## Films with (100) faces: band gap, surface energy and ionisation energy

For 7 films with (100) faces I give here the band gap, surface energy and ionisation energy. The values come from my own calculations with r2SCAN, run in the unnamed plane-wave code.

| crystal | crystal structure | film | band gap (eV) | surface energy (J/m²) | ionisation energy (eV) |
|---|---|---|---|---|---|
| Sc4InN5(100) | C2/m | 13.8 Å | 0.00 | 3.4 | 3.338 |
| AlGa2As3(100) | Imm2 | 8.0 Å | 1.38 | 0.8 | 5.370 |
| GaAlAs2(100) | Pmn2_1 | 10.1 Å | 1.13 | 0.8 | 5.404 |
| Sr2ZrTiO6(100) | I4/m | 5.7 Å | 4.05 | 1.1 | 5.650 |
| HfO2(100) | P4_2/nmc | 7.2 Å | 4.34 | 1.2 | 6.131 |
| Sr2ZrSnO6(100) | P4/mbm | 11.6 Å | 2.96 | 1.3 | 6.246 |
| CO2(100) | P4_12_12 | 4.0 Å | 5.38 | -0.8 | 8.321 |

On the whole, the ionisation energy is higher where the band gap is larger. AlGa2As3(100) has a larger band gap than GaAlAs2(100) (1.38 eV against 1.13 eV), yet its ionisation energy is lower: 5.370 eV against 5.404 eV.